Here are 7 crystals of space group Cm with their Debye temperature, minimum optical phonon frequency, maximum zone-centre phonon frequency without LO shift and Poisson's ratio. Every value comes from a Tersoff calculation in LAMMPS 22 Jul 2025.

\begin{tabular}{lrrrr}
\hline
crystal & elastic Debye temperature (K) & min. optical phonon at Γ (cm⁻¹) & max. phonon at Γ, no LO shift (cm⁻¹) & Poisson's ratio \\
\hline
Si13Ge & 549.25 & 122.52 & 533 & 0.2693 \\
Si11Ge & 545.34 & 132.84 & 533 & 0.2682 \\
Si9Ge5 & 476.34 & 103.49 & 523 & 0.2443 \\
Si7Ge5 & 463.87 & 108.98 & 512 & 0.2401 \\
SiGe & 448.97 & 142.85 & 511 & 0.2338 \\
Si5Ge7 & 435.52 & 104.42 & 504 & 0.2270 \\
SiGe11 & 392.28 & 109.15 & 421 & 0.2011 \\
\hline
\end{tabular}

Si13Ge has the highest Poisson's ratio in the table, 0.2693, while SiGe11 has the lowest, 0.2011. Order the crystals by Debye temperature and you have also ordered them by Poisson's ratio, with no exceptions.